### Computed Poisson's ratio, Young's modulus and elastic constant C12, crystals of space group I4/mmm

Included here are 14 crystals of space group I4/mmm, each with its Poisson's ratio, Young's modulus and elastic constant C12. The calculations were carried out in LAMMPS 22 Jul 2025 at the EAM level.

```
crystal	Poisson's ratio	Young's modulus (GPa)	C12 (GPa)
Fe2PdPt	0.369	153	172.19
AgW4	0.309	296	205.34
TiAu8	0.420	74	119.48
Ti3Co4	0.361	116	129.43
Fe2CoPt	0.387	119	165.43
Fe2CoPd	0.365	128	147.12
Ni2PdPt	0.372	153	166.65
AlCu8	0.342	137	70.65
Cu8Pt	0.310	148	51.16
Fe2CoNi	0.354	123	136.16
TiMo2	0.294	249	146.38
Ta2Mo5	0.313	272	175.83
Cu2AgAu	0.393	81	104.70
FeCo4Ni4	0.325	181	70.03
```

At 0.420, the Poisson's ratio of TiAu8 is the highest in the table, whereas that of TiMo2, at 0.294, is the lowest. On the whole, Poisson's ratio and Young's modulus move in opposite directions: where the Poisson's ratio is higher, the Young's modulus tends to be lower.

The trend does not hold for Ni2PdPt and Fe2CoNi. Although Ni2PdPt has the higher Poisson's ratio of the two (0.372 versus 0.354), its Young's modulus of 153 GPa is higher than that of Fe2CoNi (123 GPa). For AgW4 and Cu8Pt, the Poisson's ratio is much the same, 0.309 as against 0.310. The Young's modulus is not: 296 GPa for AgW4 and 148 GPa for Cu8Pt. Moving down the group in the series Fe2CoNi 0.354, Fe2CoPd 0.365, Fe2CoPt 0.387, the Poisson's ratio goes up with each step.